Calculated maximum gap near the Fermi level, outward shift of the neighbours and maximum shift of a host atom of point defects in crystals that contain selenium

This table summarizes maximum gap near the Fermi level, outward shift of the neighbours and maximum shift of a host atom of 10 point defects in crystals that contain selenium, as computed at the GFN1-xTB level with tblite 0.8.0.

<table>
<tr><th>crystal</th><th>crystal structure</th><th>defect</th><th>max. gap near the Fermi level (eV)</th><th>mean outward shift of neighbours (Å)</th><th>max. shift of a host atom (Å)</th></tr>
<tr><td>W4SeS7</td><td>P3m1</td><td>S-on-Se antisite, cell of 48 atoms</td><td>1.37</td><td>-0.02</td><td>0.02</td></tr>
<tr><td>WSeS</td><td>R3m</td><td>S-on-Se antisite, cell of 36 atoms</td><td>1.54</td><td>-0.01</td><td>0.03</td></tr>
<tr><td>W4Se3S5</td><td>Cm</td><td>Se-on-S antisite (site 5 of 5), cell of 24 atoms</td><td>1.53</td><td>0.02</td><td>0.04</td></tr>
<tr><td>W2MoSe2S4</td><td>–</td><td>S vacancy (site 2 of 4), sheet, cell of 26 atoms</td><td>1.12</td><td>-0.07</td><td>0.14</td></tr>
<tr><td>WMoSeS3</td><td>P3m1</td><td>S vacancy (site 2 of 3), cell of 23 atoms</td><td>0.57</td><td>-0.09</td><td>0.15</td></tr>
<tr><td>WSe2</td><td>–</td><td>Se vacancy, sheet, cell of 35 atoms</td><td>1.32</td><td>-0.09</td><td>0.21</td></tr>
<tr><td>WMoSe2S2</td><td>P-6m2</td><td>Mo vacancy, cell of 23 atoms</td><td>0.31</td><td>-0.19</td><td>0.23</td></tr>
<tr><td>ZrSe2</td><td>Pca2_1</td><td>Se vacancy (3-fold site), cell of 23 atoms</td><td>0.55</td><td>0.12</td><td>0.29</td></tr>
<tr><td>PtSe2</td><td>–</td><td>Se vacancy, sheet, cell of 35 atoms</td><td>0.66</td><td>-0.23</td><td>0.30</td></tr>
<tr><td>ZrSeS</td><td>–</td><td>Zr vacancy (next to 2 S and 4 Se), sheet, cell of 35 atoms</td><td>0.84</td><td>-0.23</td><td>0.70</td></tr>
</table>

Among all entries, the Zr vacancy in ZrSeS has the largest maximum shift of a host atom at 0.70 Å, while the S-on-Se antisite in W4SeS7 has the smallest at 0.02 Å. The data show a tendency for maximum gap near the Fermi level to be smaller where maximum shift of a host atom is larger. This does not hold for the Zr vacancy in ZrSeS and the Mo vacancy in WMoSe2S2: the Zr vacancy in ZrSeS has the larger maximum shift of a host atom (0.70 Å against 0.23 Å), but its maximum gap near the Fermi level is larger (0.84 eV against 0.31 eV). The 7 crystals that contain tungsten have a mean maximum shift of a host atom of 0.12 Å, the others 0.43 Å.